For this exercise we take 11 films that contain silver and tabulate their ionisation energy, band gap and electron affinity. Every value was calculated with r2SCAN, using VASP.

| crystal | crystal structure | film | ionisation energy (eV) | band gap (eV) | electron affinity (eV) |
|---|---|---|---|---|---|
| InAgS2(010) | Pna2_1 | 4.1 Å | 6.2 | 2.3 | 3.8 |
| AgCl(001) | rock salt | 16.3 Å | 5.7 | 1.5 | 4.2 |
| Ag2S(100) | P4_32_12 | 8.9 Å | 5.7 | 1.2 | 4.4 |
| TaAgS3(110) | Cmcm | 6.5 Å | 5.6 | 0.6 | 5.0 |
| AgInTe2(110) | I-42d | 6.8 Å | 5.5 | 1.3 | 4.2 |
| Ag3PS4(100) | Pmn2_1 | 3.8 Å | 5.4 | 2.0 | 3.4 |
| CuAgS(010) | Pnma | 5.9 Å | 5.4 | 1.8 | 3.6 |
| KAgSb2S4(100) | C2 | 17.1 Å | 5.1 | 1.5 | 3.6 |
| SrAgSF(100) | P4/nmm | 8.1 Å | 3.9 | 1.3 | 2.7 |
| BaAgBi(11-20) | P6_3/mmc | 4.9 Å | 3.7 | 1.0 | 2.7 |
| BaAgAs(11-20) | P6_3/mmc | 4.6 Å | 3.4 | 1.0 | 2.4 |

The electron affinity and the ionisation energy broadly rise together: the crystals with a larger electron affinity are, for the most part, those with a higher ionisation energy. Compare TaAgS3(110) with InAgS2(010): TaAgS3(110) has the larger electron affinity, 5.0 eV as against 3.8 eV, and yet its ionisation energy (5.6 eV) is lower than that of InAgS2(010) (6.2 eV). At one end of the range of electron affinities stands TaAgS3(110), with 5.0 eV. At the other end is BaAgAs(11-20), with 2.4 eV.